# Table of mean nearest-neighbour distance, formation energy and density for crystals that contain indium

The following mean nearest-neighbour distance, formation energy and density of 17 crystals that contain indium were calculated with the unnamed code at the rVV10 level. Values of mean atomic mass come from the chemical formula rather than from the calculations.

| crystal | mean nearest-neighbour distance (Å) | mean atomic mass (u) | formation energy (eV/atom) | density (g/cm³) |
|---|---|---|---|---|
| InB5N6 (P-6m2) | 1.64 | 21.1 | 0.436 | 3.0 |
| GaInS2 (P6_3mc) | 2.47 | 62.2 | -0.651 | 4.2 |
| InB2P3 (Fmm2) | 1.97 | 38.2 | 0.165 | 3.2 |
| InGe2SbSe5 (P3m1) | 2.81 | 86.3 | -0.319 | 5.6 |
| AlInP2 (P4/mmm) | 2.69 | 50.9 | -0.058 | 4.3 |
| GaInSbN (Cm) | 2.23 | 80.1 | 0.062 | 6.1 |
| ScInGe2Te5 (P3m1) | 2.95 | 104.8 | -0.420 | 5.7 |
| HfIn2Se3 (P2_1/m) | 2.81 | 107.5 | -0.808 | 6.3 |
| Al2InAs3 (P3m1) | 2.69 | 65.6 | 0.105 | 4.7 |
| InBiTe2Se (R3m) | 3.02 | 131.6 | -0.290 | 6.8 |
| InB3P4 (Amm2) | 1.97 | 33.9 | 0.417 | 2.9 |
| ScInP2 (P4/mmm) | 2.72 | 55.4 | -0.639 | 4.4 |
| Ga3In3Sb2N4 (P3m1) | 2.28 | 71.1 | -0.106 | 6.3 |
| InSe (P-6m2) | 2.70 | 96.9 | -0.480 | 5.2 |
| ZnIn2P2Cl2 (R3m) | 2.60 | 61.1 | -0.417 | 3.8 |
| NaInS (Pma2) | 2.64 | 56.6 | -0.726 | 3.4 |
| InTe (P-6m2) | 2.87 | 121.2 | -0.294 | 5.4 |

The density of InBiTe2Se, 6.8 g/cm³, is the highest density listed, while that of InB3P4, 2.9 g/cm³, is the lowest density. The mean atomic mass tends to follow the density: a higher density usually comes with a higher mean atomic mass. The tendency does not hold for Ga3In3Sb2N4 and InTe. With a higher density (6.3 g/cm³ against 5.4 g/cm³), Ga3In3Sb2N4 still has a lower mean atomic mass (71.1 u against 121.2 u). More room per atom makes InTe less dense than Ga3In3Sb2N4 even though its atoms are heavier. The volumes per atom are 37.09 Å³ and 18.76 Å³, and density is the mean atomic mass divided by the volume per atom. The mean density is 3.0 g/cm³ for the 3 crystals that contain boron and 5.2 g/cm³ for all others.